Here are calculated maximum atomic spin moments for 13 crystals that contain platinum. The calculations were done with PBE in SIESTA. Before these calculations, the structures had been relaxed with PBEsol. The mean atomic mass column comes from the chemical formula alone.

```
crystal                max. spin moment of an atom (μB)  mean atomic mass (u)
FePd4Pt3 (I4/mmm)                                  3.43                   133
Mn2CoNi12Pt (I4/mmm)                               3.31                    67
FeNi4Pt3 (I4/mmm)                                  3.17                   109
FeNi2Pt (P2/m)                                     2.81                    92
Fe9Ni2Pt (P4/mmm)                                  2.77                    68
FeCoPt (P3m1)                                      2.76                   103
Fe3Pt (Cu3Au type)                                 2.71                    91
FeCo3Ni3Pt (P-4m2)                                 2.70                    75
Fe2Co6Ni6PdPt (I-42m)                              2.68                    70
CoNi2PdPt (Pm)                                     1.83                    96
CoNi2Pt2 (R3m)                                     1.82                   113
Ni3Pt (Imm2)                                       0.72                    93
Al6Co2Ni2CuPt (Pmm2)                               0.52                    55
```

Maximum atomic spin moment ranges from 0.52 μB for Al6Co2Ni2CuPt up to 3.43 μB for FePd4Pt3. Maximum atomic spin moment does not follow mean atomic mass in any obvious way in these data.